# Computed volume per atom and density for a set of crystals of the CsCl type

The table below collects the calculated volume per atom and density of 6 crystals of the CsCl type, obtained with optB88-vdW in VASP. Unlike the other columns, the mean atomic mass comes from the formula, not from the calculations.

```
crystal	volume per atom (Å³)	density (g/cm³)	mean atomic mass (u)
YHg	25.4	9.4	144.75
ZnAu	16.2	13.4	131.18
InPd	18.0	10.2	110.62
LiHg	18.6	9.3	103.77
BAs	13.3	5.4	42.87
AlP	15.6	3.1	28.98
```

The volume per atom ranges from 13.3 Å³ for BAs to 25.4 Å³ for YHg. As a rule, the mean atomic mass tends to be higher where the volume per atom is larger. For LiHg, the volume per atom of 18.6 Å³ exceeds the 16.2 Å³ of ZnAu, yet its mean atomic mass is lower, 103.77 u against 131.18 u, contrary to the trend.